Calculated maximum shift of a host atom and defect formation energy of point defects in crystals that contain nitrogen

In what follows, 12 point defects in crystals that contain nitrogen are compared by their maximum shift of a host atom and defect formation energy, all calculated with PBE in VASP 6.6.1.

```json
[
  {"crystal": "Li2AlAgN2", "crystal structure": "Pmn2_1", "defect": "H interstitial, cell of 25 atoms", "max. shift of a host atom (Å)": 0.51, "defect formation energy (eV)": 0.0},
  {"crystal": "Al6P5N", "crystal structure": "P31m", "defect": "H interstitial, cell of 37 atoms", "max. shift of a host atom (Å)": 0.18, "defect formation energy (eV)": 1.7},
  {"crystal": "Ga4AsPN2", "crystal structure": "P3m1", "defect": "Ga-on-P antisite, cell of 32 atoms", "max. shift of a host atom (Å)": 0.20, "defect formation energy (eV)": 1.7},
  {"crystal": "AlBN2", "crystal structure": "P-4m2", "defect": "N vacancy, cell of 31 atoms", "max. shift of a host atom (Å)": 0.27, "defect formation energy (eV)": 3.9},
  {"crystal": "Sc4AlIn2N7", "crystal structure": "R3m", "defect": "In-on-Sc antisite (site 2 of 4), cell of 42 atoms", "max. shift of a host atom (Å)": 0.08, "defect formation energy (eV)": 4.6},
  {"crystal": "ZrTiN2", "crystal structure": "P4/mmm", "defect": "Ti-on-Zr antisite, cell of 32 atoms", "max. shift of a host atom (Å)": 0.05, "defect formation energy (eV)": 0.0},
  {"crystal": "TiNbCN", "crystal structure": "P4/mmm", "defect": "C vacancy, cell of 31 atoms", "max. shift of a host atom (Å)": 0.08, "defect formation energy (eV)": 0.3},
  {"crystal": "Hf3NbN4", "crystal structure": "Pm-3m", "defect": "Hf-on-Nb antisite, cell of 32 atoms", "max. shift of a host atom (Å)": 0.04, "defect formation energy (eV)": -1.6},
  {"crystal": "TaN", "crystal structure": "P-62m", "defect": "O interstitial, cell of 37 atoms", "max. shift of a host atom (Å)": 0.08, "defect formation energy (eV)": -2.0},
  {"crystal": "GaIn3N4", "crystal structure": "P3m1", "defect": "N vacancy (site 2 of 4), cell of 31 atoms", "max. shift of a host atom (Å)": 0.07, "defect formation energy (eV)": 1.2},
  {"crystal": "TaNbN", "crystal structure": "P31m", "defect": "N vacancy (site 1 of 2), cell of 26 atoms", "max. shift of a host atom (Å)": 0.02, "defect formation energy (eV)": 3.2},
  {"crystal": "Hf5Nb3N8", "crystal structure": "P2/m", "defect": "Nb-on-Hf antisite (site 2 of 3), cell of 32 atoms", "max. shift of a host atom (Å)": 0.14, "defect formation energy (eV)": 1.3}
]
```

Across these crystals, the defect formation energy does not follow the maximum shift of a host atom in any evident way. Splitting the table, the 4 crystals that contain aluminium average 0.26 Å in maximum shift of a host atom, and the rest 0.09 Å. The energies listed are for neutral defects, with atoms exchanged with the pure elements.